Below are calculated elastic constant C13 and Young's modulus for 9 crystals of four elements. Method: MACE-MPA-0, program: MACE 0.3.16.

| crystal | structure | C13 (GPa) | Young's modulus (GPa) |
|---|---|---|---|
| V2Ga2CoRe3 | R3m | 182.85 | 253.0 |
| Ti3Ir3Si2Ge | P-6 | 169.29 | 236.0 |
| Mn2Pt3Ir3B2 | P4mm | 130.62 | 139.0 |
| SrTi2GeO6 | P4/mmm | 107.74 | 217.1 |
| Eu2ZrTiO6 | P4/mmm | 87.83 | 232.3 |
| AgAuPd2Sn | P3m1 | 56.68 | 62.6 |
| GaAu2Sn2Sb | P-4m2 | 55.15 | 15.1 |
| SrTiNi2Sb2 | R3m | 41.05 | 93.5 |
| KNbSO2 | P4mm | 31.58 | 81.2 |

On the whole, elastic constant C13 goes up with Young's modulus: where the Young's modulus is higher, the elastic constant C13 tends to be higher too. This does not hold for Eu2ZrTiO6 and Mn2Pt3Ir3B2, though: the Young's modulus of Eu2ZrTiO6 is higher (232.3 GPa compared with 139.0 GPa), yet its elastic constant C13 is lower than that of Mn2Pt3Ir3B2 (87.83 GPa compared with 130.62 GPa). Ti3Ir3Si2Ge and Eu2ZrTiO6 are close in Young's modulus, 236.0 GPa against 232.3 GPa. In elastic constant C13 they sit well apart, 169.29 GPa against 87.83 GPa.